# Ionisation energy, minimum direct gap and electron affinity of films that contain germanium

This table gives ionisation energy, minimum direct gap and electron affinity for 9 films that contain germanium. Calculations done in GPAW 26.7.0 at the PBEsol level.

| crystal | crystal structure | film | ionisation energy (eV) | minimum direct gap (eV) | electron affinity (eV) |
|---|---|---|---|---|---|
| SiGeO4(010) | P2_1/c | 8.6 Å | 8.4 | 3.0 | 5.43 |
| TiGeO4(001) | I4_1/a | 7.7 Å | 7.7 | 3.0 | 4.69 |
| ZrGeO4(100) | C2/m | 11.2 Å | 6.8 | 3.7 | 3.40 |
| Cd3HgGe4N8(010) | – | 14 Å, Hg at the surface | 6.0 | 1.2 | 4.98 |
| MgGeN2(100) | Pna2_1 | 5.5 Å | 5.0 | 1.7 | 3.42 |
| Ge3Sn(001) | C2/m | 7.1 Å, H-capped | 4.6 | 1.0 | 3.76 |
| SiGe(0001) | R-3m | 19.2 Å, H-capped | 4.5 | 0.9 | 3.81 |
| GeSnPbC(11-20) | P3m1 | 4.0 Å | 4.4 | 0.5 | 3.98 |
| Ge5Sn(010) | Imm2 | 6.2 Å, H-capped | 4.3 | 1.0 | 3.76 |

Largest value of minimum direct gap is for ZrGeO4(100) (3.7 eV). Smallest is for GeSnPbC(11-20) (0.5 eV). Trend: higher ionisation energy, larger minimum direct gap. It holds for most rows, not all. SiGeO4(010) and ZrGeO4(100) go against this. Ionisation energy: 8.4 eV for SiGeO4(010), 6.8 eV for ZrGeO4(100). Minimum direct gap: 3.0 eV for SiGeO4(010), 3.7 eV for ZrGeO4(100). So SiGeO4(010) has the higher ionisation energy but the smaller minimum direct gap. The 3 crystals that contain oxygen average 3.2 eV in minimum direct gap. The others average 1.1 eV.